Given below: shear modulus and static permittivity of 11 crystals that contain arsenic. All values were calculated with PBEsol, using VASP 6.6.1.

| crystal | structure | shear modulus (GPa) | static relative permittivity |
|---|---|---|---|
| Ca6As3BrCl2 | P31m | 8.99 | 9.9 |
| Au6AsPS6 | R3 | 10.52 | 12.2 |
| Al2AsP | Cm | 42.52 | 11.1 |
| Al3GaAs2P2 | Pm | 43.75 | 11.7 |
| Al4AsP3 | Cm | 44.16 | 10.8 |
| Al2BAsP2 | Imm2 | 58.80 | 11.4 |
| CdAs2O6 | P-31m | 64.32 | 11.1 |
| ScAsO4 | I4_1/amd | 71.97 | 13.2 |
| ScNiAs | half-Heusler | 74.49 | 20.8 |
| Al6AsN5 | P31m | 93.42 | 11.5 |
| B12AsP | R3m | 180.13 | 8.0 |

No clear link between static permittivity and shear modulus is visible here. Of all entries, B12AsP has the highest shear modulus and Ca6As3BrCl2 the lowest: 180.13 GPa and 8.99 GPa.

Whether each of these crystals can actually be made is not established by the calculations, and some are known only on paper.